**Table of band gap and maximum atomic spin moment for crystals of three elements**

Here you find calculated band gap and maximum atomic spin moment for 9 crystals of three elements. The method is PBEsol, and the program is GPAW. Structure relaxation was a separate step. It used another method, r2SCAN. The mean atomic mass is not a calculated result. It follows from the formula.

| crystal | structure | band gap (eV) | max. spin moment of an atom (μB) | mean atomic mass (u) |
|---|---|---|---|---|
| Co3NiGe2 | Pm | 0.000 | 0.778 | 63 |
| CoCu2Sn | Heusler | 0.000 | 0.924 | 76 |
| TiVO4 | Pnc2 | 0.000 | 0.938 | 27 |
| TiCuMo | half-Heusler | 0.000 | 1.053 | 69 |
| ZrFe6Ge6 | P6/mmm | 0.000 | 1.814 | 66 |
| K2ReBr6 | Fm-3m | 0.732 | 2.162 | 83 |
| Zn3CoF8 | C2/m | 0.485 | 2.611 | 34 |
| Cr2CoO4 | spinel | 0.000 | 2.680 | 32 |
| CrHO2 | Cmcm | 0.849 | 2.726 | 21 |

As a rule, a larger maximum atomic spin moment comes with a larger band gap. There may be exceptions. Take Cr2CoO4 and K2ReBr6. The maximum atomic spin moment of Cr2CoO4 is larger (2.680 μB vs. 2.162 μB), but its band gap is smaller (0.000 eV vs. 0.732 eV). This goes against the trend.

Expect the PBEsol band gaps to be somewhat smaller than measured values.